# Lattice parameters a in crystals of space group Pmm2 that contain oxygen

None of the numbers in this table were measured. They are the lattice parameters a of 15 crystals of space group Pmm2 that contain oxygen, computed with PBEsol in SIESTA. One column is different in kind: the mean atomic mass is simply worked out from the formula of each crystal.

```
crystal	a (Å)	mean atomic mass (u)
Zn2Cd2GeSnO8	3.2153	48.2
MgZn3O4	3.2375	35.6
LaCoSO2	3.4136	52.4
ZrHf2GeO8	3.5159	54.1
ZrHf2NbO8	3.5661	55.8
BaSrTi2O6	3.9349	41.7
Na2TaNbO6	3.9376	41.6
BaTi2PbO6	3.9408	53.6
Sr2NbBiO6	3.9937	57.3
TiSnPb2O6	4.0137	67.7
HfTiPb2O6	4.0211	73.7
ZrTiPb2O6	4.0212	64.9
Ba2LaTaO6	4.0568	69.1
ZrSnPb2O6	4.1271	72.0
BaZr2PbO6	4.1730	62.3
```

The lattice parameter a ranges from 3.2153 Å for Zn2Cd2GeSnO8 up to 4.1730 Å for BaZr2PbO6. The mean atomic mass and the lattice parameter a are broadly linked, in that crystals with a higher mean atomic mass mostly show a larger lattice parameter a.

One exception is HfTiPb2O6. Its mean atomic mass of 73.7 u is higher than the 62.3 u of BaZr2PbO6, but its lattice parameter a, at 4.0211 Å, is smaller than that of BaZr2PbO6, at 4.1730 Å. On average, the lattice parameter a is 4.0495 Å for the 6 crystals that contain lead and 3.6524 Å for the remaining ones.